### Calculated band gaps of crystals of space group P2_1/c

So far, 12 crystals of space group P2_1/c have been calculated with PBE0@PBE in GPAW 26.7.0, and their band gaps are listed in the table. Relaxation of the structures had been done with PBEsol before this step. The column of mean atomic masses follows from each formula and needs no calculation.

```json
[
  {"crystal": "HfO2", "band gap (eV)": 6.6, "mean atomic mass (u)": 70.16},
  {"crystal": "Zn3P2O8", "band gap (eV)": 6.5, "mean atomic mass (u)": 29.70},
  {"crystal": "ZrHfO4", "band gap (eV)": 6.4, "mean atomic mass (u)": 55.62},
  {"crystal": "ZrO2", "band gap (eV)": 6.3, "mean atomic mass (u)": 41.07},
  {"crystal": "HfSiO4", "band gap (eV)": 5.8, "mean atomic mass (u)": 45.10},
  {"crystal": "Sr2ZnWO6", "band gap (eV)": 5.7, "mean atomic mass (u)": 52.05},
  {"crystal": "Sr2CaWO6", "band gap (eV)": 5.7, "mean atomic mass (u)": 49.52},
  {"crystal": "TaNO", "band gap (eV)": 3.9, "mean atomic mass (u)": 70.32},
  {"crystal": "La2CdSnO6", "band gap (eV)": 3.5, "mean atomic mass (u)": 60.49},
  {"crystal": "CsGaSe3", "band gap (eV)": 3.4, "mean atomic mass (u)": 87.91},
  {"crystal": "CsBSe3", "band gap (eV)": 3.3, "mean atomic mass (u)": 76.13},
  {"crystal": "SrGa2As2", "band gap (eV)": 2.2, "mean atomic mass (u)": 75.38}
]
```

In general, the band gap is smaller where the mean atomic mass is higher, with some exceptions. For HfO2 and HfSiO4, things go the other way: HfO2 leads in mean atomic mass with 70.16 u against 45.10 u, but its band gap is larger, at 6.6 eV compared with 5.8 eV. Ranked by band gap, HfO2 stands at the top with 6.6 eV and SrGa2As2 at the bottom with 2.2 eV. For HfO2 and TaNO, the mean atomic mass is about the same (70.16 u, 70.32 u), while the band gap differs clearly (6.6 eV, 3.9 eV).